### Data set on crystals that contain germanium, with densities of states near the Fermi level

PBE+D3 calculations in VASP gave the densities of states near the Fermi level listed here for 10 crystals that contain germanium. The crystal structures had been relaxed with PBEsol beforehand. The mean atomic mass came from the formula, not from the calculations.

```
crystal   structure  DOS within 0.2 eV of the Fermi level (states/eV per atom)  mean atomic mass (u)
Si5GeC4          Cm                                                       0.11                  26.1
CaBe2Ge2     P4/nmm                                                       0.17                  40.7
GeSn      NiAs type                                                       0.50                  95.7
SnGeSiC         R3m                                                       0.05                  57.9
Ge3Pb          P3m1                                                       0.15                 106.3
Si2GeC         P3m1                                                       0.26                  35.2
SiGe2Sn         R3m                                                       0.05                  73.0
GePb2C       Pmn2_1                                                       0.15                 124.8
Si2Ge3C3         Pm                                                       0.06                  38.8
GeSn           P3m1                                                       0.14                  95.7
```

Of the crystals listed, 5 contain silicon. Their mean density of states near the Fermi level was 0.11 states/eV per atom, that of the others 0.22 states/eV per atom. The data gave no sign of a clear link between mean atomic mass and density of states near the Fermi level.